Below are minimum direct gap and mean nearest-neighbour distance of 11 crystals that contain hafnium. The values come from LDA calculations run in SIESTA. Unlike the other columns, mean atomic mass is fixed by the formula.

\begin{tabular}{lrrrr}
\hline
crystal & structure & mean atomic mass (u) & minimum direct gap (eV) & mean nearest-neighbour distance (Å) \\
\hline
ZrHfSe4 & P4/nbm & 98 & 0.3 & 2.6103 \\
HfS3 & P2\_1/m & 69 & 0.9 & 2.3324 \\
HfGeSn2N4 & Cm & 68 & 1.5 & 1.9772 \\
Hf2BrN2Cl & R3m & 83 & 2.4 & 2.3142 \\
Ba2HfTiO6 & Fm-3m & 60 & 2.4 & 2.1524 \\
Hf3TiO8 & I-42m & 59 & 3.5 & 1.9628 \\
ZrHfO4 & P2\_1/c & 56 & 3.6 & 2.0644 \\
SrHfO3 & cubic perovskite & 63 & 3.9 & 2.1993 \\
HfTiO4 & F-43m & 48 & 4.1 & 1.8154 \\
Mg2HfO4 & Imma & 42 & 4.3 & 2.0186 \\
HfO2 & CdI2 type & 70 & 4.9 & 2.0724 \\
\hline
\end{tabular}

At the top of the mean nearest-neighbour distance range is ZrHfSe4 with 2.6103 Å. At the bottom is HfTiO4 with 1.8154 Å. Crystals with a higher mean atomic mass mostly have a larger mean nearest-neighbour distance as well. The tendency does not hold for HfGeSn2N4 and Ba2HfTiO6. Despite a higher mean atomic mass (68 u against 60 u), HfGeSn2N4 has a smaller mean nearest-neighbour distance, 1.9772 Å against 2.1524 Å. The same break in the trend shows for Hf3TiO8 and Mg2HfO4. The mean atomic mass of Hf3TiO8 is higher, 59 u against 42 u, while its mean nearest-neighbour distance (1.9628 Å) is smaller than that of Mg2HfO4 (2.0186 Å).